# Minimum direct gap, electron affinity and ionisation energy for films with (110) faces

For 8 films with (110) faces, SIESTA 5.4.2 calculations at the LDA level give the minimum direct gap, electron affinity and ionisation energy shown below. The geometries come from an earlier relaxation with PBE.

| crystal | crystal structure | film | minimum direct gap (eV) | electron affinity (eV) | ionisation energy (eV) |
|---|---|---|---|---|---|
| ZrHfO4(110) | I4_1/a | 7.2 Å | 3.5 | 2.75 | 6.2 |
| Sc4AlN5(110) | I4/mmm | 6.7 Å | 0.4 | 3.27 | 3.7 |
| Sc2InN3(110) | I4/mmm | 4.6 Å | 0.8 | 3.39 | 4.2 |
| GeSn(110) | zinc blende | 4.4 Å, H-capped | 1.7 | 3.56 | 5.0 |
| Sc3InN4(110) | P4/mmm | 6.8 Å | 1.0 | 3.07 | 4.1 |
| SiC(110) | zinc blende | 15.5 Å, H-capped | 1.7 | 3.55 | 5.2 |
| GeSe2(110) | I-42d | 8.6 Å | 1.4 | 4.67 | 6.1 |
| GaN(110) | zinc blende | 9.7 Å | 1.6 | 4.51 | 6.0 |

The minimum direct gap is largest for ZrHfO4(110), at 3.5 eV, and smallest for Sc4AlN5(110), at 0.4 eV. A larger minimum direct gap tends to go with a higher ionisation energy. Against this tendency, the minimum direct gap of GeSn(110) exceeds that of GeSe2(110) (1.7 eV against 1.4 eV), while its ionisation energy is lower: 5.0 eV against 6.1 eV. The 3 entries that contain scandium average 0.7 eV in minimum direct gap, against 2.0 eV for all other entries.